## Calculated longitudinal speed of sound, bulk modulus, Poisson's ratio and transverse speed of sound of crystals that contain sulfur

The longitudinal speed of sound, bulk modulus, Poisson's ratio and transverse speed of sound given here for 15 crystals that contain sulfur are results of PET-OMat-S calculations run in UPET.

\begin{tabular}{lrrrrr}
\hline
crystal & structure & longitudinal speed of sound (km/s) & bulk modulus (GPa) & Poisson's ratio & transverse speed of sound (km/s) \\
\hline
SrAg2S2 & P-3m1 & 3.98 & 56 & 0.3240 & 2.03 \\
MgZnCd6Se5S3 & Cm & 3.88 & 49 & 0.3436 & 1.89 \\
Rb4MoSeS3 & R3m & 2.64 & 13 & 0.2800 & 1.46 \\
Zr3Hf5S4 & Cm & 4.76 & 123 & 0.2876 & 2.60 \\
Ba4Sn3PbS8 & P1 & 2.87 & 23 & 0.2943 & 1.55 \\
Co3GeSnS2 & R-3m & 5.14 & 102 & 0.2506 & 2.96 \\
Zn3Hg2S5 & R3m & 4.03 & 58 & 0.3220 & 2.07 \\
Mg2Cd2TeSeS2 & Amm2 & 4.03 & 45 & 0.3444 & 1.96 \\
Rb4MoS4 & P-43m & 2.73 & 13 & 0.2635 & 1.55 \\
NiCu3Se2S2 & Cmm2 & 3.14 & 29 & 0.2797 & 1.74 \\
AgGaS2 & I-42d & 4.39 & 60 & 0.3493 & 2.11 \\
ScAl3Ga4S12 & R3 & 6.06 & 86 & 0.3315 & 3.04 \\
Zr7HfS4 & Cm & 5.27 & 114 & 0.3120 & 2.75 \\
Sc3MnS4 & Pm-3m & 6.29 & 93 & 0.3038 & 3.34 \\
La4CdS6O & P6\_3mc & 4.43 & 67 & 0.3178 & 2.29 \\
\hline
\end{tabular}

For the 4 crystals that contain selenium, the mean bulk modulus is 34 GPa, against 72 GPa for the rest. The bulk modulus and the transverse speed of sound tend to rise together across the table. An exception appears when Zr3Hf5S4 is compared with ScAl3Ga4S12. With a bulk modulus of 123 GPa against 86 GPa, Zr3Hf5S4 has the higher bulk modulus, while its transverse speed of sound (2.60 km/s) is lower than that of ScAl3Ga4S12 (3.04 km/s).

A calculated result does not prove that a crystal can be made. Some of the crystals in this set exist only on paper.